Results for crystals of space group P3m1: elastic constant C33 and bulk modulus

For 8 crystals of space group P3m1, the elastic constant C33 and bulk modulus were calculated with PBEsol using VASP 6.6.1, and the results are given below.

| crystal | C33 (GPa) | bulk modulus (GPa) |
|---|---|---|
| TaMoN2 | 532 | 261.46 |
| ScAlInN3 | 439 | 212.98 |
| Mg4SiSnO8 | 304 | 108.80 |
| AlBSbP | 224 | 91.01 |
| Si7Sn | 188 | 82.48 |
| SiGe3Sn2 | 124 | 59.27 |
| Cd3HgSe2S2 | 88 | 56.06 |
| MgBeCd2Te4 | 85 | 42.33 |

Sorting the table by bulk modulus and by elastic constant C33 gives the same sequence of crystals. Among the listed crystals, the bulk modulus of TaMoN2 is highest and that of MgBeCd2Te4 is lowest, with 261.46 GPa and 42.33 GPa respectively. These calculations give no indication of whether every crystal listed can be made. Some of the crystals exist only on paper.